# Computed defect formation energy, outward shift of the neighbours and maximum shift of a host atom of some arsenic vacancies in crystals that contain arsenic

The table collects calculated defect formation energy, outward shift of the neighbours and maximum shift of a host atom for 14 arsenic vacancies in crystals that contain arsenic. The method was PET-MAD-S 1.6, and the program UPET 0.3.1.

| crystal | crystal structure | defect | defect formation energy (eV) | mean outward shift of neighbours (Å) | max. shift of a host atom (Å) |
|---|---|---|---|---|---|
| AlInSbAs | R3m | As vacancy, cell of 27 atoms | 1.101 | 0.02 | 1.5 |
| GaInBAs3 | P3m1 | As vacancy (next to 3 B and 1 In), cell of 23 atoms | 1.842 | 0.65 | 1.1 |
| Ga3In3As5P | R3 | As vacancy (site 3 of 3), cell of 23 atoms | 3.276 | −0.10 | 0.8 |
| AlGa2Sb2As | Cm | As vacancy (site 2 of 2), cell of 35 atoms | 3.467 | 0.05 | 0.7 |
| Cd2AsP3 | C2 | As vacancy, cell of 23 atoms | 1.743 | −0.57 | 0.6 |
| In3Sb2As | Imm2 | As vacancy, +2.25% biaxial strain in the (001) plane, cell of 29 atoms | 2.515 | −0.14 | 0.6 |
| Ga4SbAsP2 | I-4 | As vacancy, cell of 39 atoms | 3.648 | −0.16 | 0.6 |
| Al5Ga2As7 | C2 | As vacancy (site 2 of 4), cell of 27 atoms | 4.064 | −0.17 | 0.4 |
| GaIn4As5 | R3m | As vacancy (site 4 of 5), cell of 29 atoms | 2.614 | −0.34 | 0.4 |
| YScTa2Ga4As4 | C222 | As vacancy (14-fold site), cell of 23 atoms | 1.688 | −0.04 | 0.3 |
| Sn4As3 | R-3m | As vacancy (site 1 of 2), cell of 27 atoms | 1.295 | −0.13 | 0.3 |
| ZrAs2 | Pnma | As vacancy (8-fold site), cell of 23 atoms | 1.010 | −0.06 | 0.2 |
| ScPd7As2 | I4/mmm | As vacancy, cell of 29 atoms | 1.914 | −0.08 | 0.1 |
| Nb2AsP | Cm | As vacancy (site 2 of 3), cell of 35 atoms | 3.787 | −0.03 | 0.1 |

The outward shift of the neighbours ranges from −0.57 Å for the As vacancy in Cd2AsP3 to 0.65 Å for the As vacancy in GaInBAs3. Knowing the outward shift of the neighbours of a crystal in this table tells us little about its defect formation energy.

All defects considered here are neutral. Their energies are given for atoms exchanged with the pure elements.